Below are 16 crystals of space group Imm2 that contain phosphorus. Their density, band gap and mean nearest-neighbour distance were computed at the PBEsol level with Quantum ESPRESSO. Measured band gaps are usually larger than those calculated with PBEsol.

| crystal | density (g/cm³) | band gap (eV) | mean nearest-neighbour distance (Å) |
|---|---|---|---|
| In5Sb3P2 | 5.5 | 0.00 | 2.631 |
| In3SbP2 | 5.2 | 0.00 | 2.586 |
| Ga2InSb2P | 5.4 | 0.00 | 2.559 |
| Al2In5As6P | 5.0 | 0.22 | 2.556 |
| Ta2Nb4AsP5 | 8.5 | 0.00 | 2.521 |
| In7As3P3N | 5.4 | 0.00 | 2.503 |
| GaSb2P3 | 5.2 | 0.00 | 2.487 |
| Al3Sb2P | 3.8 | 0.78 | 2.471 |
| GaIn4P5 | 4.7 | 0.66 | 2.468 |
| Al2GaSbP2 | 3.7 | 0.70 | 2.427 |
| Ga2InAsP2 | 4.8 | 0.67 | 2.415 |
| Al3Ga2AsP4 | 3.4 | 1.37 | 2.373 |
| Al2GaP3 | 2.9 | 1.46 | 2.362 |
| CsAgP2S6 | 2.9 | 0.87 | 2.233 |
| Y2Sc2AlPN4 | 4.5 | 0.00 | 2.205 |
| In2BAsP2 | 5.0 | 0.22 | 2.188 |

Consider only the 6 crystals that contain aluminium. Their mean density comes to 3.9 g/cm³. The remaining crystals give a mean of 5.3 g/cm³. Next we compare the density with the band gap. Crystals with a higher density mostly have a smaller band gap. An exception to the trend: Al2In5As6P has a higher density than Y2Sc2AlPN4 (5.0 g/cm³ against 4.5 g/cm³), but a larger band gap (0.22 eV against 0.00 eV).